# Net spin moment per atom and volume per atom for a set of crystals of space group R-3m

Listed here are net spin moment per atom and volume per atom for 11 crystals of space group R-3m. They were obtained from calculations with the unnamed plane-wave code at the PBE level. Mean atomic masses follow from the formula of each crystal and are not results of the calculations.

| crystal | mean atomic mass (u) | net moment per atom (μB) | volume per atom (Å³) |
|---|---|---|---|
| Mn3Fe3O8 | 33 | 1.795 | 11.05 |
| GdYBi2 | 166 | 1.739 | 32.30 |
| InFeCo4NiSb | 73 | 1.023 | 13.27 |
| RbErO2 | 71 | 0.750 | 17.27 |
| Co2Au3 | 142 | 0.733 | 15.51 |
| Li2Mn3CoO8 | 26 | 0.571 | 9.60 |
| NdAl4AuGe2 | 74 | 0.437 | 20.84 |
| Ni3Sb | 74 | 0.204 | 14.73 |
| CaNi4S8 | 41 | 0.126 | 20.20 |
| Cs4CrPtF12 | 56 | 0.111 | 21.84 |
| Mn3SnN | 60 | 0.000 | 12.60 |

In these data the net spin moment per atom is not a useful indicator of the mean atomic mass.